# Aluminium-doped crystals: change in volume per atom, distance to the site's neighbours and substitution energy

Using MACE-MPA-0+D3(BJ) in MACE 0.3.16, we obtained the change in volume per atom, distance to the site's neighbours and substitution energy of 9 aluminium-doped crystals. The table shows them.

| crystal | crystal structure | defect | change in volume (%) | mean distance to neighbours (Å) | substitution energy (eV) |
|---|---|---|---|---|---|
| As2Te3 | C2/m | Al-doped, cell of 30 atoms | 0.9 | 2.73 | -0.5 |
| GaInSe2 | P-6m2 | Al-doped, cell of 32 atoms | 0.1 | 2.47 | -0.2 |
| Ga4As3P | P3m1 | Al-doped, cell of 32 atoms | 0.0 | 2.42 | -0.2 |
| ZnGeN2 | R3m | Al-doped, cell of 28 atoms | -0.6 | 1.89 | -2.7 |
| MgZn7O8 | Amm2 | Al-doped, cell of 32 atoms | -0.7 | 1.80 | -3.1 |
| GaIn3O6 | R3 | Al-doped, cell of 40 atoms | -0.9 | 1.97 | -2.6 |
| Sb2TeSeS | P2/m | Al-doped, cell of 40 atoms | -1.2 | 2.71 | -1.0 |
| Cu2ZnSnSe4 | I-4 | Al-doped, cell of 32 atoms | -1.6 | 2.41 | -1.1 |
| FeAg2SnS4 | Fmm2 | Al-doped, cell of 32 atoms | -1.9 | 2.27 | -1.6 |

The distance to the site's neighbours is largest for Al-doped As2Te3, at 2.73 Å, and smallest for Al-doped MgZn7O8, at 1.80 Å. In most cases, a larger distance to the site's neighbours goes with a higher substitution energy. Compare Al-doped Sb2TeSeS with Al-doped Ga4As3P. The distance to the site's neighbours of Al-doped Sb2TeSeS is larger, at 2.71 Å against 2.42 Å. But its substitution energy is lower, at -1.0 eV against -0.2 eV. Defect energies are for neutral defects, with atoms exchanged with the pure elements.